Each of the 10 films that contain gallium below is given with its density of states near the Fermi level, mean nearest-neighbour distance and band gap. These were calculated with PBE in VASP.

| crystal | crystal structure | film | DOS within 0.2 eV of the Fermi level (states/eV per atom) | mean nearest-neighbour distance (Å) | band gap (eV) |
|---|---|---|---|---|---|
| YGa2(11-20) | P6/mmm | 10.6 Å | 0.7 | 2.7203 | 0.0 |
| Ga2Ni7S6(10-11) | – | 12 Å, Ga at the surface | 0.5 | 2.2978 | 0.0 |
| GaSb(100) | I-4m2 | 16.6 Å | 0.4 | 2.8548 | 0.0 |
| AlGa2Co3(110) | – | 12 Å, Al at the surface | 0.6 | 2.4538 | 0.0 |
| Li5Ga6Ru5Si4(110) | – | 11 Å, Si at the surface | 0.4 | 2.5335 | 0.0 |
| HfGa(11-20) | WC type | 10.9 Å | 0.8 | 2.8633 | 0.0 |
| ScGa(110) | CsCl type | 14.2 Å | 0.7 | 2.9062 | 0.0 |
| GaIr2Pb(11-20) | P-6m2 | 5.9 Å | 1.1 | 2.5844 | 0.0 |
| Ga2Ni3Sb2(001) | C2/m | 5.1 Å | 0.8 | 2.4594 | 0.0 |
| ZrGa3(100) | I4/mmm | 5.9 Å | 0.6 | 2.7627 | 0.0 |

The mean nearest-neighbour distance is largest for ScGa(110) (2.9062 Å) and smallest for Ga2Ni7S6(10-11) (2.2978 Å). In this table, the density of states near the Fermi level does not clearly track the mean nearest-neighbour distance.